Results for crystals of three elements: Young's modulus, formation energy, density and maximum zone-centre phonon frequency without LO shift

This page gives calculated Young's modulus, formation energy, density and maximum zone-centre phonon frequency without LO shift for 6 crystals of three elements. The calculations were done in SevenNet at the SevenNet-l3i5 level.

| crystal | Young's modulus (GPa) | formation energy (eV/atom) | density (g/cm³) | max. phonon at Γ, no LO shift (cm⁻¹) |
|---|---|---|---|---|
| ThMn2Ge2 (I4/mmm) | 109.51 | -0.50 | 9.2 | 217.3 |
| TiGeO3 (cubic perovskite) | 220.25 | -1.93 | 4.8 | 556.0 |
| Mg5Zn2O7 (R-3m) | 202.85 | -2.30 | 4.4 | 606.8 |
| Ag2PdSn (Pm) | 52.45 | -0.20 | 10.0 | 153.3 |
| CeAl2Ir2 (I4/mmm) | 98.90 | -0.81 | 10.4 | 409.3 |
| Y2Si2S7 (C2/m) | 58.51 | -1.17 | 2.8 | 544.8 |

Of all crystals in the table, Mg5Zn2O7 has the highest maximum zone-centre phonon frequency without LO shift (606.8 cm⁻¹) and Ag2PdSn the lowest maximum zone-centre phonon frequency without LO shift (153.3 cm⁻¹). If you sort the table by maximum zone-centre phonon frequency without LO shift, you get the sorting by formation energy turned upside down, all the way through.